# Crystals of space group I-4: maximum atomic spin moments

For 7 crystals of space group I-4, the maximum atomic spin moments were calculated with PBEsol. The calculations were run in GPAW 26.7.0, and the results are collected in the table. The mean atomic mass column is obtained from the formula alone, not from the calculations.

| crystal | max. spin moment of an atom (μB) | mean atomic mass (u) |
|---|---|---|
| SrZrRuPbO6 | 1.4 | 58.31 |
| CdNiCl4 | 1.4 | 52.15 |
| Fe2NiB | 1.9 | 45.30 |
| MgCo4O5 | 2.5 | 34.00 |
| V2AsPO8 | 1.7 | 27.98 |
| SrCaHfIrO6 | 0.5 | 59.44 |
| SrCaHfRuO6 | 1.4 | 50.33 |

The largest maximum atomic spin moment in the table is found for MgCo4O5 (2.5 μB), the smallest for SrCaHfIrO6 (0.5 μB). When the crystals are compared by maximum atomic spin moment, those with the larger values are mostly found to have a lower mean atomic mass. An exception is found for Fe2NiB and V2AsPO8: the maximum atomic spin moment of Fe2NiB is larger (1.9 μB against 1.7 μB), yet its mean atomic mass is higher (45.30 u against 27.98 u).